Computed Young's modulus, mean nearest-neighbour distance, elastic constant C11 and Debye temperature of crystals of three elements

The Young's modulus, mean nearest-neighbour distance, elastic constant C11 and Debye temperature of 8 crystals of three elements were calculated with PET-OMat-S in UPET and are listed below.

```
crystal                    Young's modulus (GPa)  mean nearest-neighbour distance (Å)  C11 (GPa)  elastic Debye temperature (K)
BaTiO3 (cubic perovskite)                    256                                2.184        275                            587
Ru3WSi2 (P4/mmm)                             323                                2.543        484                            466
Hf2TaSi2 (P4/mbm)                            261                                2.577        324                            388
CaIr2O6 (P-31m)                              110                                2.028        209                            339
ZrHfPd6 (P4/mmm)                             197                                2.834        243                            335
Mn2CdNi (P4/mmm)                             113                                2.617        133                            317
CuInS2 (I-42d)                                66                                2.373         83                            276
LiMgSb (half-Heusler)                         50                                2.754         55                            264
```

In most cases, the crystal with the higher elastic constant C11 also has the higher Debye temperature. An exception: the elastic constant C11 of Ru3WSi2 is higher than that of BaTiO3 (484 GPa against 275 GPa), but its Debye temperature is lower (466 K against 587 K). Of all entries, BaTiO3 has the highest Debye temperature and LiMgSb the lowest: 587 K and 264 K.